Values: band gap, formation energy and volume per atom of 14 crystals that contain magnesium, obtained from PBEsol calculations run in VASP 6.6.1. The mean atomic mass is not a calculated result but follows from the formula.

\begin{tabular}{lrrrrr}
\hline
crystal & structure & band gap (eV) & formation energy (eV/atom) & volume per atom (Å³) & mean atomic mass (u) \\
\hline
KMg2GaS4 & I-42m & 2.61 & -1.169 & 22.719 & 35.71 \\
MgHfN2 & I-42d & 2.43 & -1.402 & 13.901 & 57.70 \\
Mg5CdO6 & P-6m2 & 1.74 & -2.412 & 11.987 & 27.49 \\
Mg5TeS4 & I-4m2 & 1.59 & -1.267 & 24.404 & 37.74 \\
Mg2Zn5O7 & Cm & 1.24 & -1.831 & 11.845 & 34.82 \\
Mg3PbSe2S2 & Cmmm & 1.14 & -1.073 & 21.146 & 62.77 \\
MgCdSe2 & R-3m & 0.55 & -0.847 & 21.380 & 73.66 \\
Mg5Cd6HgTe6S6 & P31m & 0.44 & -0.646 & 28.731 & 81.44 \\
MgSnS2 & P4/mmm & 0.00 & -0.865 & 20.890 & 51.78 \\
GdMg2Pt9 & R-3m & 0.00 & -0.605 & 17.330 & 163.47 \\
Mg4Ni3Ag & Cmmm & 0.00 & -0.131 & 14.647 & 47.65 \\
MgGa2C2 & P-6m2 & 0.00 & 0.799 & 13.439 & 37.55 \\
MgHg5Se3S3 & P3m1 & 0.00 & -0.368 & 26.710 & 113.36 \\
Mg2ZnCd2CuO6 & Cm & 0.00 & -1.517 & 13.069 & 41.53 \\
\hline
\end{tabular}

Where the formation energy is higher, the band gap tends to be smaller. Compare MgCdSe2 and Mg2ZnCd2CuO6: the formation energy is -0.847 eV/atom against -1.517 eV/atom, so higher for MgCdSe2, but the band gap of MgCdSe2, 0.55 eV, is larger than the 0.00 eV of Mg2ZnCd2CuO6.